For 8 crystals that contain oxygen, the formation energy and mean nearest-neighbour distance were calculated with r2SCAN. The calculations were done in VASP. The table shows the results.

```
crystal     structure  formation energy (eV/atom)  mean nearest-neighbour distance (Å)
Zr2HfO           C2/c                     -1.5361                                 2.25
KLaSn2O6        I-42m                     -2.3799                                 2.17
LiHf2AlO6      P4/mmm                     -2.6063                                 2.14
MgZnCd2O4          Pm                     -1.7288                                 2.03
La2CdNiO6          R3                     -2.3696                                 2.02
FeRuSb2O6          R3                     -1.2400                                 2.00
Ta3NbN4O4          Cm                     -2.1170                                 1.94
ZrSiGeSnO8      I-4m2                     -2.5811                                 1.76
```

- The formation energy ranges from -2.6063 eV/atom for LiHf2AlO6 to -1.2400 eV/atom for FeRuSb2O6.
- Knowing the mean nearest-neighbour distance of a crystal in this table does not help much to guess its formation energy.
- MgZnCd2O4 and La2CdNiO6 have nearly the same mean nearest-neighbour distance, 2.03 Å and 2.02 Å. Their formation energy, however, is clearly different: -1.7288 eV/atom against -2.3696 eV/atom.

Not every crystal here has been made. Some exist only on paper. The calculations do not tell us which ones can be made.